We consider 9 crystals that contain niobium. Their formation energy and density of states near the Fermi level were calculated with GPAW 26.7.0 at the r2SCAN level and are listed below. Of the quantities listed, only the mean atomic mass is obtained from the formula rather than from the calculations. Some of these crystals exist only on paper, and calculations of this kind do not show whether all of them can be made.

```json
[
  {"crystal": "Ti3NbN4 (P4/mmm)", "formation energy (eV/atom)": -1.7174, "mean atomic mass (u)": 36.57, "DOS within 0.2 eV of the Fermi level (states/eV per atom)": 0.4},
  {"crystal": "NbWSi2C4 (P3m1)", "formation energy (eV/atom)": 0.0468, "mean atomic mass (u)": 47.62, "DOS within 0.2 eV of the Fermi level (states/eV per atom)": 0.3},
  {"crystal": "Zr4NbN5 (Immm)", "formation energy (eV/atom)": -1.7858, "mean atomic mass (u)": 52.78, "DOS within 0.2 eV of the Fermi level (states/eV per atom)": 0.4},
  {"crystal": "Nb2MoCN2 (P-6m2)", "formation energy (eV/atom)": -0.7657, "mean atomic mass (u)": 53.63, "DOS within 0.2 eV of the Fermi level (states/eV per atom)": 0.3},
  {"crystal": "TaNb4N5 (Cm)", "formation energy (eV/atom)": -1.3437, "mean atomic mass (u)": 62.26, "DOS within 0.2 eV of the Fermi level (states/eV per atom)": 0.1},
  {"crystal": "Nb2GeC (R-3m)", "formation energy (eV/atom)": -0.5026, "mean atomic mass (u)": 67.61, "DOS within 0.2 eV of the Fermi level (states/eV per atom)": 0.6},
  {"crystal": "NbAl6W2 (C222)", "formation energy (eV/atom)": -0.0668, "mean atomic mass (u)": 69.16, "DOS within 0.2 eV of the Fermi level (states/eV per atom)": 0.7},
  {"crystal": "NbCo2Pt (Heusler)", "formation energy (eV/atom)": -0.1946, "mean atomic mass (u)": 101.46, "DOS within 0.2 eV of the Fermi level (states/eV per atom)": 0.9},
  {"crystal": "NbPtIrW5 (Pmm2)", "formation energy (eV/atom)": -0.0563, "mean atomic mass (u)": 174.93, "DOS within 0.2 eV of the Fermi level (states/eV per atom)": 1.0}
]
```

NbPtIrW5 shows the highest density of states near the Fermi level in the table (1.0 states/eV per atom), while the lowest belongs to TaNb4N5 (0.1 states/eV per atom). As the mean atomic mass increases, the density of states near the Fermi level mostly increases too. TaNb4N5 and Ti3NbN4 form an exception: with mean atomic mass values of 62.26 u and 36.57 u, the density of states near the Fermi level of TaNb4N5 (0.1 states/eV per atom) is lower than that of Ti3NbN4 (0.4 states/eV per atom). Of the crystals in the table, 4 contain nitrogen. Their mean density of states near the Fermi level is 0.3 states/eV per atom, and that of the others 0.7 states/eV per atom.